Calculated values of the band gap, density and volume per atom are presented for 12 crystals of space group P-43m. The calculations were carried out with VASP 6.6.1 at the r2SCAN+D3(BJ) level. The column for mean atomic mass is taken from the formula and is not a result of the calculations.

```
crystal   band gap (eV)  density (g/cm³)  mean atomic mass (u)  volume per atom (Å³)
Al3InSb4           1.20             4.66                 85.35                  30.4
In4SbAs3           0.00             5.63                100.73                  29.7
Sn5C3              0.00             6.49                 78.70                  20.1
SnCl4              3.44             2.89                 52.10                  30.0
PbI4               0.00             5.29                142.96                  44.9
Si4GeC3            0.00             3.65                 27.63                  12.6
Ge5C3              0.00             5.77                 49.90                  14.4
In4As3P            0.38             5.42                 89.38                  27.4
LiAuSb             0.00             8.34                108.56                  21.6
PbBr4              0.79             4.84                105.36                  36.1
BeCu3S4            0.00             4.20                 40.99                  16.2
BeCu3Te4           0.00             6.18                 88.76                  23.8
```

A larger volume per atom is, for the most part, accompanied by a higher mean atomic mass. Comparing Al3InSb4 with LiAuSb illustrates a departure from the trend. With a volume per atom of 30.4 Å³ against 21.6 Å³, Al3InSb4 might be expected to follow the pattern, yet its mean atomic mass of 85.35 u is lower than the 108.56 u found for LiAuSb. Averaged over the 3 crystals that contain carbon, the volume per atom is 15.7 Å³. For the other crystals the mean is 28.9 Å³. Despite an almost identical volume per atom, at 29.7 Å³ for In4SbAs3 and 30.0 Å³ for SnCl4, the two crystals differ markedly in mean atomic mass: 100.73 u against 52.10 u. The volume per atom is largest for PbI4, at 44.9 Å³, and smallest for Si4GeC3, at 12.6 Å³.